Computed product of resistivity and mean free path and formation energy for crystals that contain cobalt

Here we look at 10 crystals that contain cobalt. For each one, the product of resistivity and mean free path and formation energy were computed with PBEsol, using VASP 6.6.1, and the results are collected in the table.

```
crystal            resistivity × mean free path (×10⁻¹⁶ Ω m²)  formation energy (eV/atom)
LaCo2P2 (I4/mmm)                                        12.70                     -1.0844
Al3CoNiCu (P3m1)                                        11.87                     -0.5023
TiCoCuPt (P4mm)                                         21.21                     -0.2761
CoAuSn2 (P-3m1)                                         10.12                     -0.1881
CdCo3N (Pm-3m)                                          10.87                     -0.0719
AlCoCu2 (P3m1)                                           9.18                     -0.0177
FeCo2Ni (P2/m)                                           7.10                     -0.0038
Co2MoGe (Heusler)                                        6.81                      0.0387
FeCoPd (I4mm)                                            8.69                      0.0477
Co3Ag (Pmmm)                                             7.13                      0.2794
```

A crystal with a larger product of resistivity and mean free path will, more often than not, have a lower formation energy. FeCoPd and FeCo2Ni run against this tendency. FeCoPd has the larger product of resistivity and mean free path of the two (8.69 ×10⁻¹⁶ Ω m² and 7.10 ×10⁻¹⁶ Ω m²), while its formation energy is higher (0.0477 eV/atom and -0.0038 eV/atom). Start by finding the ends of the range. Co3Ag has the highest formation energy in the table, 0.2794 eV/atom, and LaCo2P2 has the lowest formation energy, -1.0844 eV/atom.